What follows is a table of 11 crystals with the Heusler structure. The lattice parameter a and Fermi velocity in it were calculated at the rSCAN level with VASP.

| crystal | a (Å) | mean Fermi velocity (×10⁵ m/s) |
|---|---|---|
| LiAlAg2 | 6.29 | 12.712 |
| MgScZn2 | 6.53 | 7.589 |
| LiGaAg2 | 6.30 | 12.683 |
| LiIn2Ir | 6.48 | 9.399 |
| Al2NiPt | 5.95 | 8.312 |
| LiInAg2 | 6.58 | 13.029 |
| MgCdAg2 | 6.64 | 14.170 |
| MnCo2Sn | 5.94 | 5.159 |
| LiAl2Ir | 6.00 | 8.138 |
| Mg2PdPt | 6.28 | 8.208 |
| InNi2Sn | 6.26 | 8.556 |

If you sort by lattice parameter a, MgCdAg2 comes out on top with 6.64 Å and MnCo2Sn at the bottom with 5.94 Å. As a rough rule, crystals with a higher Fermi velocity here also tend to have a larger lattice parameter a, though not in every case. For InNi2Sn and MgScZn2, the Fermi velocity is 8.556 ×10⁵ m/s and 7.589 ×10⁵ m/s, and the lattice parameter a is 6.26 Å and 6.53 Å. Here the crystal with the higher Fermi velocity has the smaller lattice parameter a, against the tendency. The mean lattice parameter a is 6.08 Å for the 3 crystals that contain aluminium and 6.38 Å for all the others. A clean example is LiAlAg2 6.29 Å, LiGaAg2 6.30 Å, LiInAg2 6.58 Å: one element runs down its group and the lattice parameter a increases steadily.